Calculated longitudinal speed of sound and Young's modulus of crystals that contain oxygen

The following table contains calculated longitudinal speed of sound and Young's modulus for 9 crystals that contain oxygen. The calculations were done with SevenNet-l3i5 in SevenNet. I derived the mean atomic mass from the chemical formula, not from the calculations.

| crystal | structure | longitudinal speed of sound (km/s) | mean atomic mass (u) | Young's modulus (GPa) |
|---|---|---|---|---|
| GaBiO3 | C2/m | 4.06 | 65 | 53 |
| AlIn3O6 | Cm | 5.13 | 47 | 81 |
| ZrHfTiNbO8 | P2 | 6.19 | 45 | 91 |
| Li2Al3CuO6 | C2/m | 6.26 | 21 | 119 |
| ZrTiCo2O6 | R3 | 6.40 | 35 | 122 |
| Ca2TiNbO6 | P4/mmm | 8.04 | 32 | 192 |
| NiO | R-3m | 6.38 | 37 | 209 |
| TiAl3O6 | R3 | 9.54 | 22 | 277 |
| Si2GeSnO8 | Pm | 8.74 | 31 | 347 |

In general, the longitudinal speed of sound is higher where the Young's modulus is higher, though not in every case. The tendency does not hold for NiO and ZrTiCo2O6. The Young's modulus of NiO is higher (209 GPa, against 122 GPa for ZrTiCo2O6). Its longitudinal speed of sound is lower (6.38 km/s, against 6.40 km/s).